The following table presents calculated values of the substitution energy, distance to the site's neighbours and change in volume per atom for 11 indium-doped crystals. The calculations were performed in UPET 0.3.1 with PET-MAD-S 1.6.

```
crystal    crystal structure                      defect  substitution energy (eV)  mean distance to neighbours (Å)  change in volume (%)
ZnAl2O4               spinel  In-doped, cell of 28 atoms                       4.6                             2.12                   4.1
Mg2Cd3Te5                R3m  In-doped, cell of 30 atoms                       1.6                             2.85                   0.9
HfGeO4                  Cmmm  In-doped, cell of 24 atoms                       1.5                             2.14                   4.3
Nb6BiSb                 Pm-3  In-doped, cell of 32 atoms                       1.1                             2.98                   0.2
ScCuSi                 P-62m  In-doped, cell of 27 atoms                       0.9                             2.71                   2.4
SiGe3                  P-4m2  In-doped, cell of 32 atoms                       0.3                             2.57                   1.9
GaAl3As4                  Pm  In-doped, cell of 32 atoms                       0.2                             2.61                   1.4
Si4GeC3                 Amm2  In-doped, cell of 32 atoms                      -0.1                             2.28                   2.7
Ge2Sn3                    Cm  In-doped, cell of 30 atoms                      -0.2                             3.14                  -0.1
Mg2ZnCdO4                 Cm  In-doped, cell of 32 atoms                      -0.2                             2.19                   0.3
RhO2                P4_2/mnm  In-doped, cell of 24 atoms                      -0.6                             2.08                   3.0
```

The distance to the site's neighbours and the change in volume per atom tend to move in opposite directions: crystals with a larger distance to the site's neighbours mostly show a smaller change in volume per atom. In-doped ScCuSi departs from this tendency: its distance to the site's neighbours is larger than that of In-doped Mg2ZnCdO4 (2.71 Å against 2.19 Å), yet its change in volume per atom is larger (2.4 % against 0.3 %).

The 4 crystals that contain oxygen have a mean distance to the site's neighbours of 2.13 Å, against 2.73 Å for the remaining crystals. Among these crystals, the distance to the site's neighbours is largest for In-doped Ge2Sn3 (3.14 Å) and smallest for In-doped RhO2 (2.08 Å). All defects are neutral, and their energies refer to the exchange of atoms with the pure elements.